Listed here are 6 crystals of space group P-6m2 that contain tellurium together with their net spin moment per atom and density of states near the Fermi level, each obtained from a PBEsol calculation in CP2K. The crystal structures had been relaxed with rev-vdW-DF2 before these calculations.

\begin{tabular}{lrr}
\hline
crystal & net moment per atom (μB) & DOS within 0.2 eV of the Fermi level (states/eV per atom) \\
\hline
VReTe2Se2 & 0.136 & 0.6 \\
VWTe2Se2 & 0.160 & 0.3 \\
ReMoTe4 & 0.088 & 0.6 \\
VPtTe2Se2 & 0.104 & 0.7 \\
VReTe2S2 & 0.135 & 0.7 \\
NbVTe2Se2 & 0.162 & 0.7 \\
\hline
\end{tabular}

Among these crystals, NbVTe2Se2 has the largest net spin moment per atom, at 0.162 μB, and ReMoTe4 the smallest, at 0.088 μB. No clear connection between the density of states near the Fermi level and the net spin moment per atom can be seen among these crystals.

Some of the crystals here exist only on paper, and calculations of this kind cannot show whether all of them can be made.